Longitudinal speed of sound, transverse speed of sound, Poisson's ratio and formation energy of crystals that contain tungsten

Below are 7 crystals that contain tungsten with their longitudinal speed of sound, transverse speed of sound, Poisson's ratio and formation energy. All values were calculated in UPET 0.3.1 at the PET-MAD-S 1.6 level.

\begin{tabular}{lrrrrr}
\hline
crystal & structure & longitudinal speed of sound (km/s) & transverse speed of sound (km/s) & Poisson's ratio & formation energy (eV/atom) \\
\hline
W3PN2 & R32 & 5.0 & 2.409 & 0.347 & 0.0022 \\
RuWN & P4/nmm & 5.9 & 2.884 & 0.341 & -0.0797 \\
Ti4Ta2WMoSi8 & Amm2 & 5.9 & 3.119 & 0.303 & -0.3296 \\
TaWMo2As4 & Pmm2 & 5.5 & 3.254 & 0.237 & -0.2414 \\
Ta4WMoC2N4 & Cm & 6.1 & 3.348 & 0.280 & -0.7202 \\
Ta2W2C3N & Fmm2 & 5.9 & 3.493 & 0.233 & -0.5262 \\
VWC2 & Pmm2 & 7.3 & 4.580 & 0.174 & -0.3000 \\
\hline
\end{tabular}

Range of formation energy: from -0.7202 eV/atom for Ta4WMoC2N4 up to 0.0022 eV/atom for W3PN2. Where the formation energy is higher, the transverse speed of sound tends to be lower. VWC2 goes against this: its formation energy is higher than that of Ta4WMoC2N4 (-0.3000 eV/atom against -0.7202 eV/atom), yet its transverse speed of sound of 4.580 km/s is higher than the 3.348 km/s of Ta4WMoC2N4. Split by whether they contain carbon: 3 crystals do, with a mean formation energy of -0.5155 eV/atom, and the rest average -0.1621 eV/atom.